## Calculated effective hole mass and density for crystals that contain bismuth

This file covers 13 crystals that contain bismuth. Their effective hole mass and density are results of calculations with r2SCAN in VASP, not measured values.

```
crystal	structure	hole mass (mₑ)	density (g/cm³)
Ta2Fe2BiSb	P-4m2	0.91	12.5
NbFeBi	half-Heusler	0.96	10.7
AlAu2BiO4	P-3m1	0.46	10.3
KHf2BiO6	Amm2	1.75	8.3
NbPb2BiO6	Amm2	0.67	7.9
ScInBi2O6	R3	3.23	7.9
BiTeF	P6_3mc	0.51	7.1
Sr2NbBiO6	I4/m	0.43	6.4
B6Bi	R-3m	0.45	6.0
La3BiCl4O4	I4mm	1.96	5.9
LiBiI4	Imma	0.78	5.1
NaMgBi	P4/nmm	0.33	5.0
Cs2NaBiBr6	Fm-3m	1.99	4.3
```

Within the table, the density is highest for Ta2Fe2BiSb, at 12.5 g/cm³, and lowest for Cs2NaBiBr6, at 4.3 g/cm³. In this table, the density and the effective hole mass show no clear relation. Although their density is almost equal, 6.0 g/cm³ for B6Bi and 5.9 g/cm³ for La3BiCl4O4, the effective hole mass differs markedly: 0.45 mₑ against 1.96 mₑ.